Calculations with CP2K 2026.2 at the PBE+D3 level supply the effective electron mass and band gap of the 12 crystals of space group Imm2 assembled in the table. Mean atomic masses are included for reference and follow from the formulas rather than from any calculation.

| crystal | electron mass (mₑ) | mean atomic mass (u) | band gap (eV) |
|---|---|---|---|
| Al2Ga3Sb3P2 | 0.06 | 69.0 | 0.32 |
| Al3In2Sb4As | 0.04 | 87.3 | 0.42 |
| Al3Ga2Sb4As | 0.15 | 78.2 | 0.47 |
| ZnCd4Se5 | 0.06 | 91.0 | 0.61 |
| ZnCd4Te5 | 0.06 | 115.3 | 0.68 |
| GaIn2P3 | 0.06 | 65.4 | 0.71 |
| AlGa2As3 | 0.05 | 65.2 | 0.76 |
| Al4GaAs5 | 0.10 | 55.2 | 1.50 |
| MgZn2Te3 | 0.11 | 89.6 | 1.53 |
| MgZn2Se3 | 0.13 | 65.3 | 1.67 |
| Ge2N2O | 0.34 | 37.9 | 2.59 |
| MgSiO3 | 0.36 | 20.1 | 4.24 |

- The band gap spans the range from 0.32 eV for Al2Ga3Sb3P2 to 4.24 eV for MgSiO3.
- On the whole, the band gap and the effective electron mass rise together: where the band gap is larger, the effective electron mass is usually larger too.
- A counterexample is provided by AlGa2As3, whose band gap is larger than that of Al3Ga2Sb4As (0.76 eV against 0.47 eV) while its effective electron mass is smaller (0.05 mₑ against 0.15 mₑ).
- For the 3 crystals that contain magnesium, the mean band gap comes to 2.48 eV, and for the remaining crystals to 0.90 eV.